**Crystals that contain tellurium: minimum direct gaps**

The 7 crystals that contain tellurium in the table come with their minimum direct gaps. These are PBE+D3 results from PySCF. We did not relax the structures again here. They had already been relaxed with PBE+D3(BJ). The mean atomic mass follows directly from each formula.

| crystal | structure | mean atomic mass (u) | minimum direct gap (eV) |
|---|---|---|---|
| Al4Te2SeS | P3m1 | 59.27 | 1.265 |
| InTe | P-6m2 | 121.21 | 0.227 |
| Bi3SbTe5Se | Pm | 146.57 | 0.199 |
| Ga2TeSe | P3m1 | 86.50 | 0.288 |
| BiSb3Te4Se2 | Pm | 124.26 | 0.216 |
| Ga4Te3S | P3m1 | 86.72 | 0.488 |
| Bi2Te3 | R-3m | 160.15 | 0.234 |

Where the mean atomic mass is higher, the minimum direct gap is usually smaller. Bi2Te3 and BiSb3Te4Se2 go against this tendency. Bi2Te3 has the higher mean atomic mass (160.15 u against 124.26 u), but its minimum direct gap is larger (0.234 eV against 0.216 eV). The minimum direct gap ranges from 0.199 eV for Bi3SbTe5Se to 1.265 eV for Al4Te2SeS. Averaged over the 3 crystals that contain bismuth, the minimum direct gap is 0.216 eV. For the rest it is 0.567 eV. These results say nothing about whether each crystal can actually be made. Some are known only from calculations.